Calculated minimum direct gap and mean nearest-neighbour distance of crystals of two elements

Calculated with PBE+D3(BJ) in VASP, the minimum direct gap and mean nearest-neighbour distance of 14 crystals of two elements are summarized in the following table.

```
crystal,structure,minimum direct gap (eV),mean nearest-neighbour distance (Å)
ZrS2,P6_3mc,1.45,2.557
ZnF2,rutile,3.44,2.044
CuI,R3m,1.29,2.583
ZnSe2,Pa-3,0.93,2.467
H2O,C222_1,5.68,1.076
ZrS2,I4_1/amd,0.53,2.534
GaN,zinc blende,1.68,1.956
CO2,P4_12_12,6.70,1.378
BeSe,zinc blende,4.50,2.214
CaO,rock salt,4.01,2.391
AlN,rock salt,5.79,2.017
CdI2,P-3m1,2.29,3.001
SiO2,Pna2_1,5.78,1.624
Sb2O3,Pccn,1.88,2.027
```

Across the table, mean nearest-neighbour distance and minimum direct gap broadly move in opposite directions. Exceptions do occur. BeSe has a larger mean nearest-neighbour distance than GaN (2.214 Å against 1.956 Å), yet its minimum direct gap is larger (4.50 eV against 1.68 eV). CdI2 shows the largest mean nearest-neighbour distance in the set, 3.001 Å, and H2O the smallest, 1.076 Å.